The ionisation energy, mean nearest-neighbour distance and band gap of 10 films with (100) faces fill the table below. None of these numbers is measured. GPAW 26.7.0 computes them all with PBE.

| crystal | crystal structure | film | ionisation energy (eV) | mean nearest-neighbour distance (Å) | band gap (eV) |
|---|---|---|---|---|---|
| KAlF4(100) | I-4m2 | 14.6 Å | 8.90 | 1.8853 | 6.173 |
| TiO2(100) | C2/m | 11.8 Å | 7.51 | 1.8513 | 2.818 |
| ZrO2(100) | Pca2_1 | 5.3 Å | 7.27 | 2.0112 | 3.738 |
| SiO2(100) | C222_1 | 8.8 Å | 7.15 | 1.6133 | 2.659 |
| ZrHfO4(100) | Cmmm | 10.3 Å | 6.92 | 2.0347 | 2.562 |
| Na3Ag2Cl5(100) | C2/m | 17.2 Å | 6.63 | 2.6906 | 2.359 |
| Si3GeC2(100) | Imm2 | 6.5 Å | 5.07 | 1.9365 | 0.366 |
| Cs2Se3(100) | Cmc2_1 | 12.2 Å | 4.41 | 2.8761 | 0.903 |
| LiBeAs(100) | P4/nmm | 5.6 Å | 4.24 | 2.3621 | 0.493 |
| CaPbO2(100) | Pmma | 9.8 Å | 3.38 | 2.3078 | 1.253 |

The ionisation energy ranges from 3.38 eV for CaPbO2(100) up to 8.90 eV for KAlF4(100). Crystals with a larger band gap mostly have a higher ionisation energy as well. Compare CaPbO2(100) with Si3GeC2(100). The band gap is larger for CaPbO2(100), 1.253 eV against 0.366 eV, and still the ionisation energy of CaPbO2(100) is lower: 3.38 eV against 5.07 eV.